LDA calculations in GPAW 26.7.0 supply the minimum direct gap and ionisation energy for the 11 films that contain zinc of this table.

| crystal | crystal structure | film | minimum direct gap (eV) | ionisation energy (eV) |
|---|---|---|---|---|
| ZnHg2Te2Se(010) | – | 13 Å, Se at the surface | 0.4 | 5.202 |
| ZnTe(110) | zinc blende | 10.6 Å | 1.7 | 5.268 |
| ZnCd2Te2S(010) | Imm2 | 8.6 Å | 0.9 | 5.278 |
| ZnCd2Te2Se(010) | Imm2 | 6.5 Å | 1.1 | 5.293 |
| ZnHgTeSe(11-20) | R3m | 8.5 Å | 1.1 | 5.423 |
| ZnCdPF(11-20) | P-6m2 | 6.1 Å | 1.4 | 5.654 |
| ZnCdHgS3(010) | Imm2 | 4.0 Å | 1.6 | 5.816 |
| Zn4SeS3(11-20) | P3m1 | 9.5 Å | 2.3 | 6.094 |
| MgZn3O4(11-20) | P3m1 | 6.4 Å | 1.8 | 6.135 |
| Zn5Be15Se2S18(11-20) | – | 9 Å, Se at the surface | 2.7 | 6.311 |
| ZnSnO3(001) | C2/m | 17.4 Å | 1.5 | 7.984 |

In most cases, a crystal with a higher ionisation energy also has a larger minimum direct gap. Compared with ZnTe(110), ZnHgTeSe(11-20) has the higher ionisation energy (5.423 eV against 5.268 eV) and still the smaller minimum direct gap (1.1 eV against 1.7 eV). With almost equal ionisation energy, 5.202 eV for ZnHg2Te2Se(010) and 5.268 eV for ZnTe(110), the two differ clearly in minimum direct gap: 0.4 eV against 1.7 eV. Averaged over the 5 crystals that contain tellurium, the minimum direct gap is 1.0 eV, against 1.9 eV for the rest.